Calculated ionisation energy, electron affinity and band gap of films that contain selenium

For each of 10 films that contain selenium, the ionisation energy, electron affinity and band gap were calculated using PBE as implemented in VASP 6.6.1, and the results are collected in the following table. The structures employed here were taken from earlier relaxations performed with PBEsol.

| crystal | crystal structure | film | ionisation energy (eV) | electron affinity (eV) | band gap (eV) |
|---|---|---|---|---|---|
| Ga2Se3(010) | Cc | 5.8 Å | 5.49 | 4.06 | 1.43 |
| ZnCdSe2(010) | Cm | 4.1 Å | 5.90 | 3.49 | 2.41 |
| GeSnTeSe(11-20) | R3m | 4.2 Å | 4.63 | 3.84 | 0.79 |
| CdHgSeS(11-20) | R3m | 8.5 Å | 5.60 | 4.52 | 1.08 |
| GePbSeS(100) | Pmn2_1 | 8.0 Å | 4.59 | 3.69 | 0.90 |
| SnSeS(110) | Imma | 5.3 Å | 5.64 | 4.62 | 1.02 |
| GaCuSeS(010) | Cc | 3.8 Å | 5.65 | 3.63 | 2.02 |
| Cd5TeSeS3(11-20) | R3m | 4.2 Å | 5.73 | 3.68 | 2.05 |
| SnPb2TeSe2(010) | Imm2 | 9.3 Å | 4.18 | 3.74 | 0.45 |
| Zn2Cd3Se2S3(11-20) | R3m | 4.1 Å | 5.87 | 3.65 | 2.22 |

In most cases, a crystal whose ionisation energy is higher also has a band gap that is larger. SnSeS(110) and Ga2Se3(010) provide a counterexample. The ionisation energy of SnSeS(110) is higher (5.64 eV against 5.49 eV), but the band gap of SnSeS(110) is smaller (1.02 eV against 1.43 eV). ZnCdSe2(010) shows the highest ionisation energy of all entries, 5.90 eV. At the other end of the range lies SnPb2TeSe2(010), with 4.18 eV.